# Computed effective electron mass and effective hole mass of crystals that contain zinc

For 14 crystals that contain zinc, the table gives the effective electron mass and effective hole mass that the unnamed code yields at the r2SCAN level. A relaxation with PBE precedes these calculations and fixes the structures. The mean atomic mass does not come from the calculations but follows from the formula.

| crystal | electron mass (mₑ) | mean atomic mass (u) | hole mass (mₑ) |
|---|---|---|---|
| MgZnSi2P4 (P2_1) | 0.306 | 34 | 0.411 |
| MgZnO2 (Cm) | 0.289 | 30 | 0.971 |
| MgZn4CdO6 (Cm) | 0.202 | 41 | 0.674 |
| ZnCdSe2 (P-4m2) | 0.104 | 84 | 0.247 |
| MgZn2Cd3O6 (P3m1) | 0.148 | 49 | 0.492 |
| Mg4ZnO5 (R-3m) | 0.393 | 24 | 1.223 |
| Mg2ZnCdO4 (Cm) | 0.270 | 36 | 0.962 |
| ZnAl6SiN8 (Pm) | 0.303 | 23 | 1.230 |
| ZnCdGe2O4 (Cm) | 1.075 | 48 | 0.961 |
| Zn3CdO4 (Pm) | 0.138 | 47 | 0.425 |
| Zn4Te2SeS (Cm) | 0.131 | 78 | 0.264 |
| ZnCd4Te5 (Imm2) | 0.089 | 115 | 0.208 |
| ZnRh2O4 (spinel) | 0.542 | 48 | 2.202 |
| Mg4Zn3O7 (R-3m) | 0.368 | 29 | 1.314 |

Of all entries, ZnCdGe2O4 has the largest effective electron mass, at 1.075 mₑ, and ZnCd4Te5 has the smallest, at 0.089 mₑ. A larger effective hole mass tends to go with a larger effective electron mass in this set. An exception is ZnAl6SiN8, whose effective hole mass of 1.230 mₑ is larger than that of ZnCdGe2O4 (0.961 mₑ), while its effective electron mass, 0.303 mₑ, is smaller than that of ZnCdGe2O4, 1.075 mₑ. Another exception involves MgZn4CdO6 and MgZnSi2P4. Although the effective hole mass of MgZn4CdO6 is larger (0.674 mₑ against 0.411 mₑ), the effective electron mass of MgZn4CdO6 is smaller than that of MgZnSi2P4 (0.202 mₑ against 0.306 mₑ). An effective hole mass of 0.962 mₑ for Mg2ZnCdO4 and 0.961 mₑ for ZnCdGe2O4 puts the two close together, but the effective electron mass sets them apart: 0.270 mₑ against 1.075 mₑ.